### Lattice parameter a, formation energy and elastic constant C12 of crystals with the Heusler structure that contain tin

The lattice parameter a, formation energy and elastic constant C12 given here for 9 crystals with the Heusler structure that contain tin were calculated, with PET-OMat-S as the method and UPET 0.3.1 as the code.

| crystal | a (Å) | formation energy (eV/atom) | C12 (GPa) |
|---|---|---|---|
| Ni2PdSn | 6.094 | −0.2225 | 160.06 |
| Au2PdSn | 6.686 | −0.1622 | 109.81 |
| Ni2CuSn | 5.970 | −0.1370 | 153.00 |
| Ni2AuSn | 6.189 | −0.1191 | 144.13 |
| MnAu2Sn | 6.713 | −0.0617 | 91.22 |
| Ni2AgSn | 6.174 | −0.0515 | 130.47 |
| Co2AgSn | 6.143 | 0.2047 | 128.77 |
| Mn2ReSn | 6.077 | 0.2764 | 212.94 |
| CuHg2Sn | 7.102 | 0.2884 | 50.40 |

In most cases, the crystal with the larger lattice parameter a has the lower elastic constant C12. An example that does not fit is Ni2AuSn, whose lattice parameter a (6.189 Å) is larger than that of Co2AgSn (6.143 Å), although its elastic constant C12 (144.13 GPa) is higher than that of Co2AgSn (128.77 GPa). Replacing one element by the one below it in the same group does not move the elastic constant C12 in a single direction: Ni2CuSn 153.00 GPa, Ni2AgSn 130.47 GPa, Ni2AuSn 144.13 GPa. The highest elastic constant C12 belongs to Mn2ReSn, at 212.94 GPa. The lowest belongs to CuHg2Sn, at 50.40 GPa.